### Crystals of two elements: minimum direct gaps

For 13 crystals of two elements, the table gives the minimum direct gaps, as calculated with MS2 in VASP 6.6.1. Before these calculations, the structures had been relaxed with r2SCAN. No calculation is needed for the mean atomic mass, which follows from the formula.

| crystal | mean atomic mass (u) | minimum direct gap (eV) |
|---|---|---|
| SiSn (wurtzite) | 73 | 0.6 |
| ZnSe (wurtzite) | 72 | 1.7 |
| TiO2 (rutile) | 27 | 2.2 |
| SnS2 (I-42d) | 61 | 2.4 |
| In4Br7 (R-3m) | 93 | 2.6 |
| Na2Se (antifluorite) | 42 | 2.6 |
| Al4Br7 (R-3m) | 61 | 2.9 |
| MgO (zinc blende) | 20 | 3.9 |
| Y2O3 (P-3m1) | 45 | 4.8 |
| Y2O3 (R-3c) | 45 | 4.8 |
| Al2O3 (C2/m) | 20 | 5.4 |
| SiO2 (P4_12_12) | 20 | 6.1 |
| Al2O3 (R-3c) | 20 | 6.8 |

The minimum direct gap is largest for Al2O3 (R-3c) (6.8 eV) and smallest for SiSn (0.6 eV). The minimum direct gap tends to be smaller where the mean atomic mass is higher.

Al4Br7 and TiO2 go against this. Al4Br7 has the higher mean atomic mass (61 u against 27 u), yet its minimum direct gap is larger: 2.9 eV against 2.2 eV. Average minimum direct gap of the 7 crystals that contain oxygen: 4.9 eV. Of the others: 2.1 eV.